**Point defects in crystals that contain silicon, with distance to the site's neighbours, change in volume per atom and density of states near the Fermi level**

Each of the 13 point defects in crystals that contain silicon in this table has its distance to the site's neighbours, change in volume per atom and density of states near the Fermi level given, calculated with SCAN in VASP.

| crystal | crystal structure | defect | mean distance to neighbours (Å) | change in volume (%) | DOS within 0.4 eV of the Fermi level (states/eV per atom) |
|---|---|---|---|---|---|
| TaWSi3Ge | Amm2 | Sb-doped, cell of 36 atoms | 2.76 | 1.7 | 0.25 |
| Nb4NiSi | P4/mcc | Pt-doped, cell of 24 atoms | 2.65 | 1.6 | 0.79 |
| HfTiSi4 | Amm2 | 25% Ga | 2.67 | 2.0 | 0.28 |
| W4Si7Ge | Amm2 | As-doped, cell of 24 atoms | 2.66 | 0.9 | 0.15 |
| SiGeSn2 | R3m | 25% Sb | 2.63 | 1.8 | 0.26 |
| WSi2 | I4/mmm | 25% Bi | 2.82 | 18.7 | 0.29 |
| Cr3Si | Pm-3n | 16.7% Nb | 2.68 | 8.0 | 0.62 |
| Si3C2 | R-3m | N-doped, cell of 40 atoms | 1.94 | -1.0 | 0.16 |
| W3Mo2Si10 | C2/m | 10% Al | 2.64 | 1.1 | 0.20 |
| Si7Ge | R-3m | Sb-doped, cell of 32 atoms | 2.70 | 2.4 | 0.44 |
| Ni2PtIrSi4 | Pm | 12.5% Pd, −1% biaxial strain in the (100) plane | 2.61 | 0.9 | 0.24 |
| HfTi3Si8 | Amm2 | 12.5% In | 2.89 | 5.5 | 0.27 |
| PdPtSi2 | Pmc2_1 | 25% Ge | 2.64 | 2.4 | 0.24 |

Crystals with a larger distance to the site's neighbours mostly have a larger change in volume per atom too. Compare As-doped W4Si7Ge and SiGeSn2 with 25% Sb. The distance to the site's neighbours of As-doped W4Si7Ge is larger, 2.66 Å against 2.63 Å, but its change in volume per atom is smaller: 0.9 % against 1.8 %. The distance to the site's neighbours ranges from 1.94 Å for N-doped Si3C2 up to 2.89 Å for HfTi3Si8 with 12.5% In.